### Comparing minimum direct gap and mean nearest-neighbour distance across crystals of three elements

Each row of the table is one of 8 crystals of three elements. The columns hold minimum direct gap and mean nearest-neighbour distance, and these were computed in SIESTA with BLYP.

\begin{tabular}{lrr}
\hline
crystal & minimum direct gap (eV) & mean nearest-neighbour distance (Å) \\
\hline
HfSi2O6 (C222) & 5.14 & 1.681 \\
MgTi2O5 (Cmc2\_1) & 2.78 & 1.944 \\
Zn5CdO6 (Cm) & 0.64 & 2.039 \\
AgNbO3 (cubic perovskite) & 1.55 & 2.183 \\
LiNbO3 (cubic perovskite) & 2.39 & 2.161 \\
Si2SnO6 (C222) & 2.80 & 1.685 \\
Li3AsO4 (Pmn2\_1) & 3.87 & 1.848 \\
W2MoO9 (P-3m1) & 0.40 & 1.931 \\
\hline
\end{tabular}

HfSi2O6 has the largest minimum direct gap in the table, 5.14 eV. At the other end, W2MoO9 has the smallest minimum direct gap, 0.40 eV. Most crystals with a larger mean nearest-neighbour distance have a smaller minimum direct gap. This is a tendency, not a strict rule.

Not every pair fits. Compare LiNbO3 (mean nearest-neighbour distance 2.161 Å, minimum direct gap 2.39 eV) with W2MoO9 (mean nearest-neighbour distance 1.931 Å, minimum direct gap 0.40 eV). The mean nearest-neighbour distance is larger for LiNbO3, and yet the minimum direct gap is larger. Although MgTi2O5 and W2MoO9 agree closely in mean nearest-neighbour distance (1.944 Å against 1.931 Å), they differ clearly in minimum direct gap. The values are 2.78 eV and 0.40 eV.